### Point defects in crystals that contain iodine: defect formation energy, maximum shift of a host atom and outward shift of the neighbours

This table gives defect formation energy, maximum shift of a host atom and outward shift of the neighbours for 10 point defects in crystals that contain iodine, all values calculated with SevenNet-l3i5+D3(BJ) in SevenNet.

<table>
<tr><th>crystal</th><th>crystal structure</th><th>defect</th><th>defect formation energy (eV)</th><th>max. shift of a host atom (Å)</th><th>mean outward shift of neighbours (Å)</th></tr>
<tr><td>PI3</td><td>R-3</td><td>I vacancy, cell of 31 atoms</td><td>1.48</td><td>0.6</td><td>-0.49</td></tr>
<tr><td>KLiAgI3</td><td>Pmm2</td><td>Li vacancy, cell of 23 atoms</td><td>2.24</td><td>0.3</td><td>-0.07</td></tr>
<tr><td>BaSrPI</td><td>R3m</td><td>Sr-on-Ba antisite, cell of 28 atoms</td><td>0.09</td><td>0.1</td><td>-0.04</td></tr>
<tr><td>Cs2PtI6</td><td>Fm-3m</td><td>Cs vacancy, cell of 35 atoms</td><td>3.71</td><td>0.0</td><td>-0.03</td></tr>
<tr><td>BaIF</td><td>P4/nmm</td><td>I vacancy, cell of 23 atoms</td><td>2.40</td><td>0.1</td><td>-0.02</td></tr>
<tr><td>Ag5IO6</td><td>R-3c</td><td>I-on-Ag antisite (6-fold site), cell of 24 atoms</td><td>0.10</td><td>0.4</td><td>0.00</td></tr>
<tr><td>Pb2I3Br</td><td>P3m1</td><td>Pb vacancy (next to 3 Br and 3 I), cell of 23 atoms</td><td>2.71</td><td>0.3</td><td>0.02</td></tr>
<tr><td>KNaI2</td><td>R-3m</td><td>K-on-Na antisite, cell of 28 atoms</td><td>-0.40</td><td>0.2</td><td>0.17</td></tr>
<tr><td>SbSeI</td><td>Pnma</td><td>I-on-Se antisite, cell of 36 atoms</td><td>-0.01</td><td>0.2</td><td>0.20</td></tr>
<tr><td>LiIO3</td><td>P6_3</td><td>I vacancy, cell of 29 atoms</td><td>6.23</td><td>1.7</td><td>0.48</td></tr>
</table>

Of the crystals listed, the I vacancy in LiIO3 has the largest maximum shift of a host atom (1.7 Å) and the Cs vacancy in Cs2PtI6 the smallest maximum shift of a host atom (0.0 Å). Here maximum shift of a host atom gives no clear indication of outward shift of the neighbours. Each defect is neutral, and its energy assumes that atoms are exchanged with the pure elements.